**Computed ionisation energy, electron affinity and minimum direct gap for films with (11-20) faces**

For 9 films with (11-20) faces, the ionisation energy, electron affinity and minimum direct gap given in the table were obtained from revPBE calculations performed with GPAW 26.7.0. Structural relaxation preceded these calculations and was done with PBE.

```
crystal	crystal structure	film	ionisation energy (eV)	electron affinity (eV)	minimum direct gap (eV)
MgZn4S5(11-20)	–	8 Å, S at the surface	6.1	3.40	2.8
NaYS2(11-20)	R-3m	8.0 Å	5.0	2.41	2.5
Mg2Zn8Te5S5(11-20)	–	8 Å, Te at the surface	5.5	3.13	2.4
Zn3CdS4(11-20)	–	8 Å, S at the surface	6.1	3.74	2.4
MgHgS2(11-20)	R3m	6.2 Å	5.8	4.00	1.9
AlIn2As3(11-20)	P3m1	4.3 Å	5.2	3.47	1.8
AlGaSbP(11-20)	P3m1	8.3 Å	5.0	3.75	1.2
GaInSbAs(11-20)	R3m	8.8 Å	4.7	3.89	0.8
In2SbAs(11-20)	R3m	9.1 Å	4.7	3.93	0.7
```

The 3 crystals that contain zinc have a mean ionisation energy of 5.9 eV, while the remaining ones average 5.1 eV. Across the table, the ionisation energy generally follows the minimum direct gap: where the minimum direct gap is larger, the ionisation energy is usually higher too. For NaYS2(11-20) and MgHgS2(11-20) the tendency does not hold. With 2.5 eV, the minimum direct gap of NaYS2(11-20) is larger than the 1.9 eV of MgHgS2(11-20), yet its ionisation energy, 5.0 eV, is lower than 5.8 eV.